# Crystals that contain rhenium: maximum zone-centre phonon frequency without LO shift, volume per atom and minimum optical phonon frequency

Calculated here with SevenNet-l3i5 in SevenNet 0.13.0: maximum zone-centre phonon frequency without LO shift, volume per atom and minimum optical phonon frequency of 6 crystals that contain rhenium, one row per crystal.

| crystal | structure | max. phonon at Γ, no LO shift (cm⁻¹) | volume per atom (Å³) | min. optical phonon at Γ (cm⁻¹) |
|---|---|---|---|---|
| NbReB | Fmmm | 580 | 12.681 | 94.54 |
| HfRe2 | P6_3/mmc | 271 | 17.430 | 57.24 |
| LuRe2SiC | Cmcm | 943 | 15.438 | 41.59 |
| Co2ReWO8 | P2 | 769 | 11.388 | 36.11 |
| Sr2ReGeO6 | P-3m1 | 631 | 13.750 | -97.65 |
| NbReB4 | P-6m2 | 956 | 9.504 | -185.54 |

Looking down the maximum zone-centre phonon frequency without LO shift column, the values run from 271 cm⁻¹ for HfRe2 to 956 cm⁻¹ for NbReB4. Sorting by maximum zone-centre phonon frequency without LO shift roughly reverses the order by minimum optical phonon frequency, with a higher maximum zone-centre phonon frequency without LO shift usually meaning a lower minimum optical phonon frequency. An exception is LuRe2SiC against Sr2ReGeO6. Its maximum zone-centre phonon frequency without LO shift is higher (943 cm⁻¹ against 631 cm⁻¹), yet its minimum optical phonon frequency is higher (41.59 cm⁻¹ against -97.65 cm⁻¹). LuRe2SiC and NbReB4 have nearly the same maximum zone-centre phonon frequency without LO shift (943 cm⁻¹ and 956 cm⁻¹), but their minimum optical phonon frequency differs clearly: 41.59 cm⁻¹ against -185.54 cm⁻¹. In this table, a minus sign on a phonon frequency means that the frequency is imaginary, and with such a mode the structure cannot be stable in its present form.